Calculated elastic constant C44, density, bulk modulus and Poisson's ratio of crystals that contain yttrium

This table gives elastic constant C44, density, bulk modulus and Poisson's ratio for 9 crystals that contain yttrium. They were computed in MACE 0.3.16 at the MACE-MPA-0 level.

```
crystal	structure	C44 (GPa)	density (g/cm³)	bulk modulus (GPa)	Poisson's ratio
Y2GaInS6	P-6m2	29.8	3.8	67	0.390
YScN2	P4/mmm	149.0	5.1	184	0.192
Y2ScInO6	R3	63.6	5.3	144	0.309
Y3Sc2In3O12	R3	62.7	5.5	148	0.316
Y2CO	R-3m	67.3	5.5	123	0.244
Y3GaO	Pm-3m	39.8	5.6	80	0.266
Y3InN	Pm-3m	64.4	5.8	84	0.219
GdYO2	R3m	26.0	6.0	83	0.339
YPtBi	half-Heusler	33.4	10.7	86	0.323
```

- The bulk modulus and the elastic constant C44 tend to rise together: a higher bulk modulus usually goes with a higher elastic constant C44.
- Y3Sc2In3O12 and Y2CO go against this tendency. The bulk modulus of Y3Sc2In3O12 is higher (148 GPa against 123 GPa), yet its elastic constant C44 is lower: 62.7 GPa against 67.3 GPa.
- Of the crystals, 3 contain scandium. Their mean bulk modulus is 159 GPa, compared with 87 GPa for the remainder.

Whether each of these crystals can be made is not shown by such calculations. Some exist only on paper.